The table collects calculated layer spacing, mean nearest-neighbour distance, energy above the bulk and work function for 8 sheets that contain sulfur. The method was PBE+D3(BJ), and the unnamed program.

\begin{tabular}{lrrrrr}
\hline
crystal & form & layer spacing (Å) & mean nearest-neighbour distance (Å) & energy above the bulk (J/m²) & work function (eV) \\
\hline
VMoS4 & 3 layers & 5.8908 & 2.352 & 0.61 & 5.98 \\
NbVSnS6 & 2 layers & 5.6046 & 2.425 & 0.49 & 5.83 \\
GeSeS & 3 layers & 5.8826 & 2.473 & 0.37 & 5.67 \\
Ta2NiS5 & 2 layers & 6.0304 & 2.341 & 0.48 & 5.49 \\
NbSnSe2S2 & 3 layers & 5.8108 & 2.527 & 0.42 & 5.39 \\
TaSeS & 3 layers & 6.1913 & 2.503 & 0.56 & 4.89 \\
GaTlTeS & 4 layers & 8.2099 & 2.605 & 0.33 & 4.58 \\
ReMoS4 & 5 layers & 6.0371 & 2.386 & 0.61 & 4.43 \\
\hline
\end{tabular}

As a rule, though not always, the crystals whose layer spacing is larger are those whose work function is smaller. Compare VMoS4 with NbSnSe2S2. The layer spacing of VMoS4 is 5.8908 Å, that of NbSnSe2S2 5.8108 Å, and yet the work function of VMoS4 (5.98 eV) is larger than that of NbSnSe2S2 (5.39 eV). The largest layer spacing in the table belongs to GaTlTeS, at 8.2099 Å, and the smallest to NbVSnS6, at 5.6046 Å.